Calculated values (LDA, VASP 6.6.1) of the maximum atomic spin moments are listed for 9 crystals of two elements. Before these calculations, the structures had been relaxed with PBE. Mean atomic mass: taken from the formula, not from the calculations.

| crystal | structure | max. spin moment of an atom (μB) | mean atomic mass (u) |
|---|---|---|---|
| MnBi | NiAs type | 3.318 | 132 |
| MnZn3 | P4/mmm | 2.577 | 63 |
| Fe7Sn4 | P-6m2 | 2.369 | 79 |
| Fe7Ge4 | P-6m2 | 2.207 | 62 |
| AlCo3 | P-3m1 | 1.595 | 51 |
| TiZn2 | P6_3/mmc | 0.765 | 60 |
| CoAs | Pnma | 0.098 | 67 |
| TiCo2 | cubic Laves | 0.000 | 55 |
| NiO | rock salt | 0.000 | 37 |

For the 3 crystals that contain cobalt, the maximum atomic spin moment averages 0.564 μB. For the remaining crystals it averages 1.873 μB. Maximum atomic spin moment and mean atomic mass mostly rise together: a larger maximum atomic spin moment usually means a higher mean atomic mass. Counterexample: Fe7Ge4 and CoAs. Maximum atomic spin moment: 2.207 μB and 0.098 μB. Mean atomic mass: 62 u and 67 u. So Fe7Ge4 has the larger maximum atomic spin moment and yet the lower mean atomic mass.